The table below lists the degree of spin polarisation near the Fermi level, density of states near the Fermi level and net spin moment per atom of 14 crystals of space group Cmmm. All values were calculated with PBE in SIESTA 5.4.2. A separate relaxation with PBEsol supplied the crystal structures.

\begin{tabular}{lrrr}
\hline
crystal & degree of spin polarisation (\%) & DOS within 0.2 eV of the Fermi level (states/eV per atom) & net moment per atom (μB) \\
\hline
TaCrSe4 & 52.6 & 0.40 & 0.463 \\
VSeO & 84.1 & 0.42 & 0.340 \\
VMnO4 & 7.0 & 0.43 & 0.593 \\
MnCu3 & 35.6 & 0.45 & 0.911 \\
TiVO4 & 99.7 & 0.46 & 0.167 \\
MgCuF4 & 100.0 & 0.51 & 0.167 \\
TaCrTe4 & 29.5 & 0.53 & 0.465 \\
Fe2CoAg & 45.2 & 0.54 & 1.772 \\
Mn3AuPd2 & 50.0 & 0.56 & 2.127 \\
Fe7Co & 34.0 & 0.75 & 2.265 \\
FeCoNi2 & 60.3 & 0.76 & 1.429 \\
Fe2CoRh & 70.3 & 0.87 & 2.138 \\
CoCu & 66.3 & 0.96 & 0.813 \\
Fe5Ni & 10.6 & 1.00 & 2.012 \\
\hline
\end{tabular}

At 1.00 states/eV per atom, the density of states near the Fermi level of Fe5Ni is the highest in the table. At the other end stands TaCrSe4, with 0.40 states/eV per atom. On the whole, the crystals with the higher density of states near the Fermi level are also those with the larger net spin moment per atom. One exception is CoCu. Its density of states near the Fermi level of 0.96 states/eV per atom exceeds the 0.56 states/eV per atom of Mn3AuPd2, but its net spin moment per atom (0.813 μB) is smaller than that of Mn3AuPd2 (2.127 μB). Of the crystals in the table, 5 contain iron. Their density of states near the Fermi level averages 0.78 states/eV per atom, against 0.52 states/eV per atom for the others.